### Table of density and static permittivity, crystals that contain oxygen

Calculation setup: r2SCAN+D3(BJ), code unnamed. The table gives density and static permittivity for 9 crystals that contain oxygen.

| crystal | density (g/cm³) | static relative permittivity |
|---|---|---|
| Ta2O5 (Pmmn) | 7.62 | 41.4 |
| Ca2SiO4 (I4/mmm) | 3.91 | 14.2 |
| ZrO2 (P4_2/nmc) | 6.09 | 49.2 |
| CaCdC2O6 (R-3) | 3.85 | 9.2 |
| La2O3 (P-3m1) | 6.66 | 24.9 |
| CaMgC2O6 (R-3) | 2.91 | 7.4 |
| GeO2 (rutile) | 6.27 | 12.6 |
| MgO (rock salt) | 3.66 | 9.3 |
| HfSiO4 (I4_1/amd) | 6.99 | 11.5 |

The density of Ta2O5 is the highest in the set (7.62 g/cm³), and that of CaMgC2O6 is the lowest (2.91 g/cm³). Sorting by static permittivity roughly sorts by density as well, with a higher static permittivity usually meaning a higher density. ZrO2 and HfSiO4 do not fit the tendency. The static permittivity of ZrO2 is higher (49.2 against 11.5), while its density is lower (6.09 g/cm³ against 6.99 g/cm³).